### Gap between filled and empty levels and maximum shift of a host atom of oxygen vacancies

Listed below are 15 oxygen vacancies, each with its gap between filled and empty levels and maximum shift of a host atom, all calculated with PBEsol as implemented in Quantum ESPRESSO 7.5.

| crystal | crystal structure | defect | gap between filled and empty levels (eV) | max. shift of a host atom (Å) |
|---|---|---|---|---|
| LiBO2 | P2_1/c | O vacancy (3-fold site), cell of 31 atoms | 3.57 | 0.646 |
| HfTi3O8 | Cmmm | O vacancy (site 1 of 3), cell of 23 atoms | 0.00 | 0.443 |
| La2TaNbO8 | P2 | O vacancy (site 4 of 4), cell of 23 atoms | 0.66 | 0.284 |
| TiO2 | I4_1/amd | O vacancy, cell of 29 atoms | 0.00 | 0.280 |
| Zn5CdO6 | R3 | O vacancy (site 1 of 4), cell of 23 atoms | 0.86 | 0.240 |
| ZrHfSiGeO8 | I-4m2 | O vacancy (next to 1 Si), cell of 35 atoms | 2.39 | 0.237 |
| Mg3ZnO4 | Pm-3m | O vacancy (next to 4 Mg and 2 Zn), cell of 31 atoms | 2.04 | 0.233 |
| MgGeO3 | C2/m | O vacancy (next to 1 Ge and 2 Mg), cell of 29 atoms | 2.82 | 0.227 |
| ZnO | zinc blende | O vacancy, cell of 31 atoms | 1.85 | 0.217 |
| Al2O3 | C2/m | O vacancy (site 3 of 3), cell of 29 atoms | 3.43 | 0.203 |
| LaNbO4 | C2/c | O vacancy (4-fold site), cell of 23 atoms | 0.82 | 0.129 |
| La2O3 | P-3m1 | O vacancy (4-fold site), cell of 29 atoms | 0.46 | 0.120 |
| LaYO3 | P3m1 | O vacancy (4-fold site), cell of 29 atoms | 0.52 | 0.096 |
| TiSi3O8 | C2/m | O vacancy (site 3 of 3), cell of 35 atoms | 0.73 | 0.075 |
| LaAlO3 | Imma | O vacancy (site 2 of 2), cell of 39 atoms | 1.44 | 0.049 |

Within this set of crystals, the gap between filled and empty levels does not appear to depend on the maximum shift of a host atom in any systematic way. A similar maximum shift of a host atom does not guarantee a similar gap between filled and empty levels: the O vacancy in Zn5CdO6 and the O vacancy in ZrHfSiGeO8, at 0.240 Å and 0.237 Å, have a gap between filled and empty levels of 0.86 eV and 2.39 eV respectively.